**Calculated density and volume per atom of crystals of space group Pm that contain sulfur**

For 14 crystals of space group Pm that contain sulfur, the density and volume per atom were calculated with MACE-MPA-0. The calculations were run in MACE 0.3.16, and the results are collected in the table below. The mean atomic mass requires no calculation of the crystal. It is fixed by the composition.

| crystal | mean atomic mass (u) | density (g/cm³) | volume per atom (Å³) |
|---|---|---|---|
| Pb2TeS | 143.5 | 7.17 | 33.3 |
| Hg8Te3Se2S3 | 140.1 | 7.32 | 31.8 |
| Pb8Se5S3 | 134.3 | 7.63 | 29.2 |
| Cd4Te2SeS | 102.0 | 5.27 | 32.1 |
| Ba4Ge2Te3Se4S | 101.8 | 4.91 | 34.4 |
| Sn2TeS | 99.3 | 5.32 | 31.0 |
| Ge2TeS | 76.2 | 5.02 | 25.2 |
| Ag5PS4ICl | 71.7 | 4.97 | 24.0 |
| ZrHfS3O | 63.6 | 5.35 | 19.8 |
| Mg6Cd2Hg2TeSeS8 | 61.7 | 3.95 | 26.0 |
| MgMnCd2S4 | 54.0 | 3.68 | 24.4 |
| Mg4Se3S | 45.8 | 2.90 | 26.2 |
| Li2Al2SeS3 | 30.4 | 2.38 | 21.1 |
| Al4C2SO | 22.5 | 2.55 | 14.6 |

In general, the volume per atom rises with the mean atomic mass, though not in every case. The tendency does not hold for Ag5PS4ICl and Mg4Se3S: Ag5PS4ICl has the higher mean atomic mass, 71.7 u against 45.8 u, but a smaller volume per atom, 24.0 Å³ against 26.2 Å³. Hg8Te3Se2S3 and Ba4Ge2Te3Se4S likewise do not follow the tendency. With 140.1 u, Hg8Te3Se2S3 has a higher mean atomic mass than Ba4Ge2Te3Se4S, which reaches 101.8 u. The volume per atom of Hg8Te3Se2S3 is nonetheless smaller, at 31.8 Å³ against 34.4 Å³.